We calculated the density of states near the Fermi level and outward shift of the neighbours of 15 zirconium vacancies with PBE in VASP. The table collects the results.

| crystal | crystal structure | defect | DOS within 0.4 eV of the Fermi level (states/eV per atom) | mean outward shift of neighbours (Å) |
|---|---|---|---|---|
| ZrWBC | R3m | Zr vacancy, cell of 27 atoms | 0.35 | -0.04 |
| Zr4HfN5 | R-3m | Zr vacancy (site 1 of 2), cell of 29 atoms | 0.28 | 0.09 |
| ZrHf2CN2 | I4/mmm | Zr vacancy, cell of 29 atoms | 0.25 | 0.06 |
| Zr5Bi3As | P6_3/mcm | Zr vacancy (8-fold site), cell of 35 atoms | 0.60 | -0.09 |
| ZrTa2Si6 | C222 | Zr vacancy, cell of 35 atoms | 0.29 | -0.11 |
| ZrAs2 | Pnma | Zr vacancy, cell of 23 atoms | 0.33 | -0.01 |
| ZrAl3 | I4/mmm | Zr vacancy, cell of 31 atoms | 0.31 | -0.06 |
| ZrTiSi4 | F222 | Zr vacancy, cell of 35 atoms | 0.43 | -0.10 |
| Zr5HfN6 | P-6m2 | Zr vacancy (site 1 of 3), cell of 35 atoms | 0.27 | 0.13 |
| Zr6Ga2Pt | P-62m | Zr vacancy (14-fold site), cell of 26 atoms | 1.07 | -0.20 |
| Zr4HfC2N3 | R-3m | Zr vacancy (site 2 of 2), cell of 29 atoms | 0.23 | 0.12 |
| Zr3NbC4 | R-3m | Zr vacancy (site 2 of 2), cell of 31 atoms | 0.32 | 0.09 |
| ZrHfTiN3 | P3m1 | Zr vacancy, cell of 23 atoms | 0.32 | 0.06 |
| ZrTi3Si4 | Pm | Zr vacancy, cell of 31 atoms | 0.50 | -0.12 |
| ZrTiN2 | R-3m | Zr vacancy, cell of 27 atoms | 0.31 | 0.04 |

As a tendency, a smaller outward shift of the neighbours is found together with a higher density of states near the Fermi level. Against this tendency, the Zr vacancy in ZrAs2 has a higher density of states near the Fermi level than the Zr vacancy in ZrTa2Si6 (0.33 states/eV per atom and 0.29 states/eV per atom) and still a larger outward shift of the neighbours (-0.01 Å and -0.11 Å). The mean outward shift of the neighbours is 0.08 Å for the 6 crystals that contain nitrogen and -0.07 Å for the others. Among these crystals, the Zr vacancy in Zr5HfN6 has the largest outward shift of the neighbours, at 0.13 Å, and the Zr vacancy in Zr6Ga2Pt the smallest outward shift of the neighbours, at -0.20 Å.